**Table of maximum gap near the Fermi level and maximum atomic spin moment for point defects in crystals that contain oxygen**

The workflow computed maximum gap near the Fermi level and maximum atomic spin moment for 16 point defects in crystals that contain oxygen. It used LDA as the method and Quantum ESPRESSO as the program. The results are collected in the following table. The crystal structures were relaxed beforehand with PBE.

```
crystal	crystal structure	defect	max. gap near the Fermi level (eV)	max. spin moment of an atom (μB)
Al2O3	R-3c	N-doped, cell of 40 atoms	4.4	0.540
Y2O3	Ia-3	Y vacancy (site 2 of 2), cell of 39 atoms	4.1	0.248
YTaO4	P2/c	Hf-doped, cell of 24 atoms	3.9	0.176
ZrHfO4	P-4m2	Hf vacancy, cell of 23 atoms	3.1	0.596
Al2GaInO6	R3	In vacancy, cell of 39 atoms	2.8	0.420
SiGeN2O	Cm	Si vacancy, cell of 29 atoms	2.3	0.586
Y2TaNbO8	C2	Nb interstitial, cell of 25 atoms	2.2	0.200
KNbO3	R3m	Nb vacancy, cell of 34 atoms	2.1	0.682
Sr2MgMoO6	I4/m	Mg-on-Mo antisite, cell of 40 atoms	2.1	0.001
LiNbO3	R-3	Nb interstitial, cell of 41 atoms	1.9	0.110
MgTa2O6	P4_2/mnm	Mo-doped, cell of 36 atoms	1.8	0.487
MgZn3O4	Amm2	Mg vacancy, cell of 31 atoms	1.4	0.254
GaIn3O6	R3	W-doped, cell of 40 atoms	1.0	0.349
Ba2SrSn3O9	P-3m1	Sn vacancy (site 1 of 2), cell of 29 atoms	0.9	0.568
MgCd2O3	P-3m1	Cd vacancy, cell of 23 atoms	0.6	0.263
Mg2Cd3O5	C2/m	Mg vacancy, cell of 29 atoms	0.6	0.167
```

Consider the 3 crystals that contain yttrium. Their maximum gap near the Fermi level averages 3.4 eV. The remaining crystals average 1.9 eV. Knowing the maximum atomic spin moment of a crystal in this table says little about its maximum gap near the Fermi level.